# Crystals of space group Cm: effective hole mass and density

I calculated the effective hole mass and density of 15 crystals of space group Cm with PBEsol, using VASP, and put the results in the table below.

| crystal | hole mass (mₑ) | density (g/cm³) |
|---|---|---|
| SrHfTa2O8 | 2.44 | 7.75 |
| BePb4SeS4 | 0.55 | 6.91 |
| LuAlGa2O6 | 0.90 | 6.26 |
| ScGa3In2N6 | 0.42 | 5.99 |
| Cd4TeSe3 | 0.14 | 5.69 |
| Cd6Te2Se3S | 0.16 | 5.63 |
| Sc5GaInN7 | 0.63 | 5.39 |
| AlGa7As6P2 | 0.12 | 4.83 |
| AlGa3As3P | 0.15 | 4.63 |
| Al3Ga2Sb2As3 | 0.15 | 4.55 |
| Y2AlGaAs4 | 1.29 | 4.28 |
| K4AgAuSbP | 1.39 | 4.22 |
| Mg5TeSe3S | 0.67 | 4.14 |
| Mg2TeSe | 0.54 | 3.58 |
| Al3Ga3InP7 | 0.29 | 3.52 |

I get the highest density for SrHfTa2O8, 7.75 g/cm³, and the lowest density for Al3Ga3InP7, 3.52 g/cm³. I can't see any clear relation between the effective hole mass and the density in this table. BePb4SeS4 and Mg2TeSe have nearly the same effective hole mass (0.55 mₑ and 0.54 mₑ), but their density differs clearly: 6.91 g/cm³ against 3.58 g/cm³.